## Calculated formation energy and maximum atomic spin moment of crystals of three elements

For 10 crystals of three elements, the formation energy and maximum atomic spin moment were calculated with PBE using VASP, and the results are given below. Mean atomic masses come from the formulas, not from the calculations.

```
crystal             formation energy (eV/atom)  mean atomic mass (u)  max. spin moment of an atom (μB)
Hf4NiRh (F-43m)                          −0.48                145.93                              0.00
CdFeTe2 (P-4m2)                          −0.10                105.86                              3.02
Zr6Co7Sn16 (Fm-3m)                       −0.06                 98.59                              0.62
CoNi2Pt (P4mm)                           −0.02                 92.85                              1.82
Ru8SiGe3 (P-6m2)                          0.04                 87.88                              0.92
Y2InCo2 (P4/mbm)                         −0.29                 82.10                              0.63
Mn2TeS (R3m)                             −0.24                 67.38                              4.35
LuCr4Si2 (Pnnm)                          −0.34                 62.73                              0.00
Zr2Fe12P7 (P-6)                          −0.76                 50.92                              1.15
Ti3Co20C6 (Fm-3m)                        −0.08                 48.08                              1.07
```

The maximum atomic spin moment and the formation energy show no clear relation in this table.